## Summary of band gap and maximum atomic spin moment for crystals of two elements

The table below lists the band gap and maximum atomic spin moment of 6 crystals of two elements, as calculated with PBE in GPAW. All crystal structures had been relaxed with rVV10 before the present calculations were made. The band gaps here are from PBE, which usually gives smaller values than measurement.

```
crystal	band gap (eV)	max. spin moment of an atom (μB)
CrSe2 (P-3m1)	0.00	2.4
VSe2 (P-3m1)	0.00	0.8
MnCl2 (R-3m)	1.95	4.3
MnCl3 (P3_212)	0.24	3.6
MnI2 (C2/m)	1.38	4.2
MnBr2 (R-3m)	1.76	4.3
```

The data indicate that maximum atomic spin moment and band gap tend to increase together. A larger maximum atomic spin moment is mostly accompanied by a larger band gap.